## Table of density of states near the Fermi level, distance to the site's neighbours and change in volume per atom for point defects in crystals that contain lead

We calculate the density of states near the Fermi level, distance to the site's neighbours and change in volume per atom of 8 point defects in crystals that contain lead with PBEsol, using the unnamed code, and collect the results in the table below.

```
crystal      crystal structure                      defect  DOS within 0.4 eV of the Fermi level (states/eV per atom)  mean distance to neighbours (Å)  change in volume (%)
HgSn2Pb3Se6                P-1  Al-doped, cell of 36 atoms                                                       0.18                           2.6900                -0.768
CaPbH4                  Pmn2_1  Na-doped, cell of 24 atoms                                                       0.07                           2.5401                -2.134
Li4Ag2PbBi                 R3m  In-doped, cell of 32 atoms                                                       0.19                           2.9267                 2.025
Ge7Pb                     Pmm2  As-doped, cell of 32 atoms                                                       0.14                           2.6287                 0.810
Ge5Sn2Pb3                  R3m                      25% Bi                                                       0.21                           2.7859                 2.683
SiGe4Sn2Pb                  Pm                      25% Bi                                                       0.28                           2.7589                 2.166
Ag5Pb2O6                 P-31m  Ga-doped, cell of 26 atoms                                                       0.08                           2.0311                -5.257
Si2Ge3Pb                  Imm2                    6.67% As                                                       0.16                           2.5815                 0.318
```

In general, a larger change in volume per atom goes with a higher density of states near the Fermi level in this table. As-doped Ge7Pb and Al-doped HgSn2Pb3Se6 go against the tendency. The change in volume per atom of As-doped Ge7Pb is larger (0.810 %, compared with -0.768 %), and still its density of states near the Fermi level is lower: 0.14 states/eV per atom compared with 0.18 states/eV per atom. Split the table into the 3 crystals that contain tin and the rest. The mean density of states near the Fermi level is 0.22 states/eV per atom in the first group and 0.13 states/eV per atom in the second. The density of states near the Fermi level ranges from 0.07 states/eV per atom for Na-doped CaPbH4 up to 0.28 states/eV per atom for SiGe4Sn2Pb with 25% Bi.